The following table summarises calculated elastic constant C11 and elastic constant C13 for 8 crystals of space group P4/mmm, obtained with PET-MAD-S 1.6 in UPET 0.3.1.

```
crystal,C11 (GPa),C13 (GPa)
RhW,559.54,204
Ta6PtRh,165.67,153
InCuAu2,132.13,100
LiCdAg2,66.18,57
GePbB12,369.73,39
Mg2SnPCl3,110.84,22
Cs4WSnCl12,21.83,8
NaSnHBr2,68.43,0
```

The two ends of the range in elastic constant C11 are marked by RhW, with 559.54 GPa, and by Cs4WSnCl12, with 21.83 GPa. In these crystals, a higher elastic constant C11 generally goes along with a higher elastic constant C13. The trend does not hold for every pair. For GePbB12 the elastic constant C11 is 369.73 GPa, higher than the 132.13 GPa of InCuAu2, but the elastic constant C13 of GePbB12 is 39 GPa, which is lower than the 100 GPa found for InCuAu2. The 3 crystals that contain tin have a mean elastic constant C11 of 67.03 GPa, while the mean for the remaining crystals is 258.65 GPa.